Crystals that contain tin: calculated transverse speed of sound, shear modulus and volume per atom

Calculations with PBEsol in GPAW provided the transverse speed of sound, shear modulus and volume per atom of the 7 crystals that contain tin listed here.

\begin{tabular}{lrrrr}
\hline
crystal & structure & transverse speed of sound (km/s) & shear modulus (GPa) & volume per atom (Å³) \\
\hline
Si2SnC & I-42d & 3.85 & 68.92 & 16.721 \\
Si2Ge3Sn & Imm2 & 3.18 & 46.86 & 23.502 \\
SiSn & Imm2 & 2.78 & 35.22 & 26.761 \\
KSnP & P6\_3mc & 2.35 & 20.14 & 28.703 \\
Pt3Sn & Cu3Au type & 1.95 & 69.16 & 16.075 \\
GeSn & NiAs type & 1.45 & 14.18 & 23.452 \\
CsSnI3 & cubic perovskite & 1.36 & 8.37 & 46.705 \\
\hline
\end{tabular}

CsSnI3 shows the largest volume per atom in the table, 46.705 Å³, while Pt3Sn shows the smallest, 16.075 Å³. In general, the shear modulus is lower where the volume per atom is larger.

SiSn and GeSn run against this tendency. The volume per atom is 26.761 Å³ for SiSn and 23.452 Å³ for GeSn, but the shear modulus of SiSn, 35.22 GPa, is higher than that of GeSn, 14.18 GPa. With nearly equal volume per atom, 23.502 Å³ for Si2Ge3Sn and 23.452 Å³ for GeSn, the two crystals still differ clearly in shear modulus, 46.86 GPa compared with 14.18 GPa.